Using MACE-MPA-0 as implemented in MACE, we computed the outward shift of the neighbours, maximum shift of a host atom and defect formation energy of 11 point defects in crystals that contain osmium. The table below summarizes these values.

| crystal | crystal structure | defect | mean outward shift of neighbours (Å) | max. shift of a host atom (Å) | defect formation energy (eV) |
|---|---|---|---|---|---|
| OsSi | R3 | Si vacancy (4-fold site), +1% biaxial strain in the (111) plane, cell of 31 atoms | 0.0 | 0.15 | 2.136 |
| Ba2LiOsO6 | Fm-3m | Li-on-Os antisite, cell of 40 atoms | 0.2 | 0.20 | 6.636 |
| Pt4Os | R-3m | Os vacancy, cell of 34 atoms | 0.0 | 0.11 | 1.134 |
| EuOs4Sb12 | Im-3 | Os-on-Sb antisite, cell of 34 atoms | -0.2 | 0.51 | 2.525 |
| OsS2 | Pa-3 | Os-on-S antisite, cell of 24 atoms | 0.0 | 0.07 | 4.839 |
| CsOs2O6 | Fd-3m | Cs vacancy, cell of 35 atoms | 0.0 | 0.11 | 3.139 |
| TiOsP | P-62m | Os vacancy, cell of 26 atoms | 0.0 | 0.19 | 0.903 |
| CsRbOs4O12 | F-43m | O vacancy (site 2 of 2), cell of 35 atoms | 0.1 | 0.39 | 3.210 |
| LaOs4As12 | Im-3 | Os-on-As antisite, cell of 34 atoms | -0.1 | 0.09 | 2.848 |
| Os | hcp | Os vacancy, cell of 35 atoms | 0.0 | 0.02 | 3.055 |
| Ba2NaOsO6 | Fm-3m | Ba vacancy, cell of 29 atoms | 0.1 | 0.15 | 6.032 |

The maximum shift of a host atom does not follow the outward shift of the neighbours in any evident way across this set. Of all the entries, the Os-on-Sb antisite in EuOs4Sb12 reaches the largest maximum shift of a host atom, 0.51 Å, whereas the Os vacancy in Os shows the smallest, 0.02 Å.

The defects are neutral, and their energies refer to atoms exchanged with the pure elements.